### Calculated values of maximum gap near the Fermi level and change in volume per atom for point defects in crystals that contain tantalum

Calculations with r2SCAN, performed in the unnamed plane-wave code, yield the maximum gap near the Fermi level and change in volume per atom of the 13 point defects in crystals that contain tantalum listed below.

| crystal | crystal structure | defect | max. gap near the Fermi level (eV) | change in volume (%) |
|---|---|---|---|---|
| Ta3N5 | Cmcm | Re-doped, cell of 48 atoms | 0.773 | -0.265 |
| Ta2O5 | Pmmn | 12.5% Cr | 1.068 | -1.979 |
| CaTa4O11 | P6_322 | P-doped, cell of 32 atoms | 1.355 | 1.797 |
| TaGaO4 | P2/c | P-doped, cell of 24 atoms | 1.397 | 5.948 |
| TaInO4 | P2/c | Ir-doped, cell of 24 atoms | 1.732 | -0.538 |
| K3TaO8 | I-42m | Sr-doped, cell of 24 atoms | 2.049 | -0.941 |
| Ba3SrTa2O9 | P6_3/m | N-doped, cell of 30 atoms | 2.158 | 0.429 |
| Y2TaNbO8 | C2 | N-doped, cell of 24 atoms | 2.440 | 0.679 |
| SrTa2O6 | P4/mmm | Hf-doped, cell of 36 atoms | 2.769 | 1.432 |
| TaNbO5 | P1 | V-doped, cell of 42 atoms | 2.776 | -2.277 |
| LaTaO4 | Cmc2_1 | Ba-doped, cell of 24 atoms | 3.406 | 1.935 |
| Ba2TaAlO6 | Fm-3m | Zn-doped, cell of 40 atoms | 3.898 | 1.594 |
| Ba4Ta2O9 | P6_3/m | Ti-doped, cell of 30 atoms | 4.289 | -0.855 |

The maximum gap near the Fermi level gives no reliable indication of the change in volume per atom in this set. For Hf-doped SrTa2O6 and V-doped TaNbO5, nearly equal values of maximum gap near the Fermi level (2.769 eV, 2.776 eV) are accompanied by clearly different values of change in volume per atom (1.432 %, -2.277 %). Of all crystals listed, Ti-doped Ba4Ta2O9 has the largest maximum gap near the Fermi level (4.289 eV) and Re-doped Ta3N5 the smallest (0.773 eV). The mean maximum gap near the Fermi level is 3.448 eV over the 3 crystals that contain barium and 1.976 eV over the remaining ones.